Crystals of space group Cm that contain tin: band gaps

In this section we compare 12 crystals of space group Cm that contain tin. With PBE0@PBE in GPAW 26.7.0, we calculate their band gaps, which the table lists. For the geometry, we rely on a prior relaxation with PBEsol. We do not calculate the mean atomic mass. We take it from the formula of each crystal.

```
crystal         band gap (eV)  mean atomic mass (u)
HfW2SnN4O4              3.435                  65.4
Ba2ZrHf3Sn2O12          4.948                  66.5
MgSnO3                  4.058                  38.2
Si4Ge5Sn                1.435                  59.4
Si21GeSn2               1.567                  37.5
Cs6ZnSnSe6              3.207                 104.0
Mg2GeSnO6               2.752                  33.6
Si21Ge2Sn               1.646                  35.6
Si7Sn                   1.455                  39.4
MgAl4SnN6               4.380                  27.9
Si10GeSn                1.466                  39.3
Mg4GeSnSe4O4            2.103                  47.7
```

Sorting the crystals by band gap does not bring the mean atomic mass into any clear order. Ba2ZrHf3Sn2O12 has the largest band gap in the table (4.948 eV), and Si4Ge5Sn has the smallest band gap (1.435 eV). Averaged over the 5 crystals that contain silicon, the band gap is 1.514 eV. For the remaining crystals, the mean is 3.555 eV.